**A table of films with (010) faces with their work function and density of states near the Fermi level**

The table lists 13 films with (010) faces with their work function and density of states near the Fermi level. All values were calculated with r2SCAN in the unnamed plane-wave code. The geometries come from an earlier relaxation with LDA.

| crystal | crystal structure | film | work function (eV) | DOS within 0.2 eV of the Fermi level (states/eV per atom) |
|---|---|---|---|---|
| TiVO4(010) | Cmmm | 12.9 Å | 5.5 | 0.318 |
| Ir5Ru(010) | C2/m | 12.1 Å | 4.9 | 1.084 |
| Ta2AsP(010) | Imm2 | 8.4 Å | 4.8 | 0.565 |
| NiPdSi2(010) | P2_1/m | 6.7 Å | 4.7 | 0.380 |
| Pt2SiGe(010) | Pmc2_1 | 11.9 Å | 4.7 | 0.385 |
| Cu2AgSn(010) | P2_1/m | 4.3 Å | 4.6 | 0.501 |
| Al2CoCu(010) | Cmmm | 9.8 Å | 4.5 | 0.720 |
| WSiGe(010) | Cmmm | 4.0 Å | 4.5 | 0.909 |
| FeCo2Pt(010) | C2/m | 7.7 Å | 4.4 | 0.872 |
| NiPdGe2(010) | Pmc2_1 | 5.9 Å | 4.2 | 0.528 |
| NiAuSn8(010) | C222 | 17.1 Å | 4.2 | 0.402 |
| Ti6C5N(010) | C2/m | 9.0 Å | 4.0 | 0.391 |
| Ti2CoCu(010) | P2_1/m | 7.5 Å | 3.7 | 0.920 |

There is no clear link between density of states near the Fermi level and work function in this table. The density of states near the Fermi level ranges from 0.318 states/eV per atom for TiVO4(010) to 1.084 states/eV per atom for Ir5Ru(010). The mean density of states near the Fermi level is 0.837 states/eV per atom for the 3 crystals that contain cobalt, and 0.546 states/eV per atom for the rest.